**The effective electron mass, lattice parameter a and minimum optical phonon frequency of crystals of space group P4mm**

With r2SCAN+rVV10 in the unnamed plane-wave code, the effective electron mass, lattice parameter a and minimum optical phonon frequency were calculated for 7 crystals of space group P4mm. The results are listed in the table.

\begin{tabular}{lrrr}
\hline
crystal & electron mass (mₑ) & a (Å) & min. optical phonon at Γ (cm⁻¹) \\
\hline
BaSnO2 & 1.0 & 4.21 & 137.36 \\
Ba3HfTi2O9 & 0.7 & 4.06 & -261.31 \\
SrSnO2 & 0.6 & 4.07 & 148.85 \\
TiSnPb2O6 & 0.5 & 5.62 & 37.79 \\
Ba2TiPbO6 & 0.4 & 5.79 & 84.26 \\
CaSnO2 & 0.3 & 3.90 & 170.27 \\
LaBiI2O2 & 0.3 & 4.08 & 24.09 \\
\hline
\end{tabular}

At the top of the range in minimum optical phonon frequency stands CaSnO2, with 170.27 cm⁻¹. At the bottom stands Ba3HfTi2O9, with -261.31 cm⁻¹. For these crystals, the minimum optical phonon frequency cannot be told from the lattice parameter a. No clear relation is found. Ba3HfTi2O9 and SrSnO2 have nearly the same lattice parameter a: 4.06 Å and 4.07 Å. Their minimum optical phonon frequency differs clearly, -261.31 cm⁻¹ against 148.85 cm⁻¹. In the table, imaginary phonon frequencies are given as negative numbers. A negative entry indicates that the structure is not stable in this form.